For 8 crystals that contain nitrogen, we calculated minimum direct gap, effective hole mass and effective electron mass with WC as implemented in PySCF, and the results are collected below. For the structures, we relied on a prior relaxation with PBEsol. The mean atomic mass column is not a result of the calculations but follows from the formula.

| crystal | structure | minimum direct gap (eV) | hole mass (mₑ) | mean atomic mass (u) | electron mass (mₑ) |
|---|---|---|---|---|---|
| InBN2 | P-4m2 | 0.8 | 0.30 | 38 | 0.16 |
| GaN | wurtzite | 1.8 | 0.42 | 42 | 0.16 |
| ScInN2 | P-4m2 | 1.9 | 1.09 | 47 | 0.27 |
| Ga3AlN4 | P-43m | 2.3 | 0.45 | 37 | 0.20 |
| Sc3AlN4 | P-43m | 2.4 | 1.91 | 27 | 0.49 |
| YAl2GaN4 | P-42m | 2.5 | 1.55 | 34 | 0.23 |
| YAl3N4 | P-43m | 3.1 | 1.42 | 28 | 0.26 |
| GaAl3N4 | P-43m | 3.3 | 0.95 | 26 | 0.49 |

For the effective hole mass, the extremes are Sc3AlN4 (1.91 mₑ) and InBN2 (0.30 mₑ). As a rule, crystals with a larger effective hole mass here also have a larger effective electron mass, though not every pair follows it.

The tendency does not hold for YAl2GaN4 compared with GaAl3N4. Although the effective hole mass of YAl2GaN4 is larger, at 1.55 mₑ against 0.95 mₑ, its effective electron mass of 0.23 mₑ is smaller than the 0.49 mₑ of GaAl3N4. A mean effective hole mass of 1.26 mₑ holds for the 5 crystals that contain aluminium, while the rest average 0.60 mₑ.